Films with (010) faces: computed maximum atomic spin moment, mean nearest-neighbour distance and density of states near the Fermi level

This entry collects maximum atomic spin moment, mean nearest-neighbour distance and density of states near the Fermi level of 8 films with (010) faces, each obtained with PBEsol in GPAW 26.7.0.

| crystal | crystal structure | film | max. spin moment of an atom (μB) | mean nearest-neighbour distance (Å) | DOS within 0.2 eV of the Fermi level (states/eV per atom) |
|---|---|---|---|---|---|
| FeNiF4(010) | Cmmm | 10.1 Å | 3.79 | 2.0093 | 0.8 |
| FeCo(010) | Cmmm | 12.0 Å | 2.79 | 2.4003 | 0.9 |
| Fe3Ni(010) | Cmmm | 3.9 Å | 2.72 | 2.3886 | 1.2 |
| Fe3Co5Cu2(010) | – | 10 Å, Cu at the surface | 2.62 | 2.3797 | 1.0 |
| FeCoB(010) | Ima2 | 10.0 Å | 2.54 | 2.0394 | 0.9 |
| Fe2SiGe(010) | Pmn2_1 | 5.5 Å | 2.05 | 2.3725 | 0.8 |
| FeNiB2(010) | – | 7 Å, Fe at the surface | 1.90 | 1.9252 | 0.6 |
| FeTe2(010) | Pnnm | 9.2 Å | 1.40 | 2.4954 | 1.0 |

As a rule, though not strictly, densities of states near the Fermi level and mean nearest-neighbour distances rise together in this table. Fe3Co5Cu2(010) and FeCo(010) go against this tendency: Fe3Co5Cu2(010) has the higher density of states near the Fermi level (1.0 states/eV per atom against 0.9 states/eV per atom), yet its mean nearest-neighbour distance is smaller (2.3797 Å against 2.4003 Å).